**Calculated values of minimum optical phonon frequency, volume per atom and elastic constant C11: crystals of space group P4/mmm**

Listed here are 7 crystals of space group P4/mmm together with their minimum optical phonon frequency, volume per atom and elastic constant C11, as calculated in UPET at the PET-MAD-S 1.6 level.

| crystal | min. optical phonon at Γ (cm⁻¹) | volume per atom (Å³) | C11 (GPa) |
|---|---|---|---|
| Cs3Rb2Cl5 | 18 | 33.46 | 40.04 |
| LiCu4As2P | -93 | 18.85 | 56.61 |
| Rb2CuBiCl6 | -93 | 29.26 | 61.93 |
| TiNbAl6 | 155 | 15.70 | 199.91 |
| SiPbB12 | -228 | 10.17 | 370.11 |
| ZrHfC2 | 165 | 12.83 | 418.80 |
| ScBN2 | -724 | 9.37 | 463.43 |

The volume per atom and the elastic constant C11 tend to move in opposite directions across the table. Rb2CuBiCl6 does not follow this pattern: its elastic constant C11 is higher than that of LiCu4As2P (61.93 GPa against 56.61 GPa), yet its volume per atom is larger (29.26 Å³ against 18.85 Å³). The elastic constant C11 ranges from 40.04 GPa for Cs3Rb2Cl5 to 463.43 GPa for ScBN2. Convention used here: a negative phonon frequency is an imaginary one. A structure with such a frequency is not stable in this form.